**Calculated maximum atomic spin moment and distance to the site's neighbours for arsenic-doped crystals that contain selenium**

We calculated the maximum atomic spin moment and distance to the site's neighbours of 15 arsenic-doped crystals that contain selenium with PBEsol in VASP, and the table collects the results.

\begin{tabular}{lrrrr}
\hline
crystal & crystal structure & defect & max. spin moment of an atom (μB) & mean distance to neighbours (Å) \\
\hline
Mg4TeSe3 & P-43m & As-doped, cell of 32 atoms & 0.256 & 2.61 \\
VTl3Se4 & I-43m & As-doped, cell of 32 atoms & 0.170 & 2.36 \\
MgSe & zinc blende & As-doped, cell of 32 atoms & 0.267 & 2.60 \\
Mg4Se3S & Pm & As-doped, cell of 32 atoms & 0.298 & 2.61 \\
Al2TeSe & – & As-doped, sheet, cell of 36 atoms & 0.196 & 2.45 \\
CaY2Te2Se2 & P2/m & As-doped, cell of 28 atoms & 0.257 & 2.85 \\
Na2MgSe2 & Ibam & As-doped, cell of 30 atoms & 0.304 & 2.95 \\
NaInSe2 & R-3m & As-doped, cell of 28 atoms & 0.163 & 2.88 \\
Sn2SeO3 & R-3m & As-doped, cell of 24 atoms & 0.278 & 2.66 \\
MgCdSeS & R3m & As-doped, cell of 28 atoms & 0.274 & 2.61 \\
Al2Se3 & Cc & As-doped, cell of 30 atoms & 0.323 & 2.40 \\
Mg2SeS & P-4m2 & As-doped, cell of 32 atoms & 0.288 & 2.59 \\
Cr2CdSe4 & spinel & As-doped, cell of 28 atoms & 2.935 & 2.49 \\
Al2SeS & – & As-doped, sheet, cell of 36 atoms & 0.230 & 2.39 \\
K2Se3 & Cc & As-doped, cell of 30 atoms & 0.235 & 2.39 \\
\hline
\end{tabular}

Sorting the crystals by maximum atomic spin moment gives no clear pattern in their distance to the site's neighbours. Averaged over the 3 crystals that contain aluminium, the distance to the site's neighbours is 2.41 Å. For the remaining crystals the mean is 2.63 Å.